# Calculated band gap, electron affinity and mean nearest-neighbour distance of films with (11-20) faces that contain arsenic

The table lists band gap, electron affinity and mean nearest-neighbour distance for 13 films with (11-20) faces that contain arsenic. All values were calculated with r2SCAN in VASP.

```
crystal            crystal structure    film  band gap (eV)  electron affinity (eV)  mean nearest-neighbour distance (Å)
Al2GaAs3(11-20)                 P3m1   6.0 Å           0.62                     4.9                                2.437
In3AsPN(11-20)                  P3m1   7.9 Å           0.84                     4.5                                2.342
Ga2AsN(11-20)                    R3m   7.2 Å           0.80                     4.3                                2.041
CaAgAs(11-20)               P6_3/mmc   6.6 Å           0.34                     4.2                                2.702
B5Sb2AsP2(11-20)                 R3m   3.4 Å           1.56                     4.1                                1.950
AlGaSbAs(11-20)                  R3m   8.3 Å           1.13                     4.0                                2.491
AlIn2SbAs2(11-20)               P3m1   8.6 Å           1.23                     3.9                                2.583
AlAs(11-20)                 wurtzite  10.0 Å           1.98                     3.7                                2.429
AlGa2Sb2As(11-20)               P3m1   4.2 Å           1.65                     3.7                                2.507
AlInAsP(11-20)                  P3m1   4.1 Å           2.32                     3.6                                2.373
GaIn4As5(11-20)                  R3m   4.2 Å           1.86                     3.5                                2.534
PbSbAsO6(11-20)                 P312   5.2 Å           3.52                     3.4                                1.857
Tl3AsSe3(11-20)                  R3m   4.9 Å           2.06                     2.6                                2.659
```

- Most pairs of crystals follow one pattern. The one with the larger band gap has the smaller electron affinity.
- An exception is In3AsPN(11-20). It has a larger band gap than CaAgAs(11-20) (0.84 eV and 0.34 eV), yet a larger electron affinity (4.5 eV and 4.2 eV).
- The electron affinity is largest for Al2GaAs3(11-20) (4.9 eV) and smallest for Tl3AsSe3(11-20) (2.6 eV).